Here we collect 10 films with (11-20) faces and list their ionisation energy and electron affinity. All values were calculated with RPBE, using VASP. Before these calculations, the structures had been relaxed with PBE, which is not the method used for the values here.

```
crystal	crystal structure	film	ionisation energy (eV)	electron affinity (eV)
BeGeAs2(11-20)	R3m	7.7 Å	4.907	4.57
Ge3Sn(11-20)	R3m	12.7 Å, H-capped	4.325	4.05
Cd2TeSe(11-20)	P3m1	9.1 Å	5.522	3.97
ZrNbSiB(11-20)	R3m	3.4 Å	4.000	3.96
GeTe(11-20)	R3m	8.4 Å	4.641	3.94
AlGa2N3(11-20)	P3m1	6.4 Å	5.593	3.78
GaInSbAs(11-20)	R3m	4.4 Å	4.962	3.62
MgZnSeS(11-20)	P3m1	4.1 Å	6.232	3.06
Rb2SnF6(11-20)	P-3m1	9.3 Å	8.007	3.02
YScIn2N4(11-20)	–	7 Å, Y at the surface	3.987	2.80
```

The ionisation energy and the electron affinity of these crystals do not follow each other in any clear way. Of all the crystals listed, Rb2SnF6(11-20) has the highest ionisation energy (8.007 eV) and YScIn2N4(11-20) the lowest (3.987 eV).